For this report I calculated the elastic constant C12, refractive index and elastic constant C33 of 8 crystals of space group R3 with PBEsol, using VASP, and the results are collected in the table.

| crystal | C12 (GPa) | long-wavelength refractive index | C33 (GPa) |
|---|---|---|---|
| MgCdGeSnO6 | 136 | 2.154 | 262.75 |
| Lu2ScAlO6 | 155 | 2.085 | 229.00 |
| ZnCdSi2O6 | 139 | 1.996 | 161.04 |
| ScAl2InS6 | 70 | 2.895 | 145.95 |
| Li2NbBiO6 | 83 | 2.355 | 103.14 |
| LiHgAs3O6 | 23 | 2.026 | 60.28 |
| KHgAs3O6 | 26 | 2.091 | 57.39 |
| NaHgAs3O6 | 28 | 2.070 | 48.99 |

The elastic constant C33 ranges from 48.99 GPa for NaHgAs3O6 to 262.75 GPa for MgCdGeSnO6. Crystals with a higher elastic constant C33 mostly have a higher elastic constant C12 as well, though this is a tendency and not a strict rule.

For LiHgAs3O6 and NaHgAs3O6, the relation is reversed. The elastic constant C33 of LiHgAs3O6 is higher (60.28 GPa against 48.99 GPa), but its elastic constant C12 is lower (23 GPa against 28 GPa). For the 3 crystals that contain arsenic, I got a mean elastic constant C33 of 55.55 GPa, compared with 180.38 GPa for all other crystals in the table.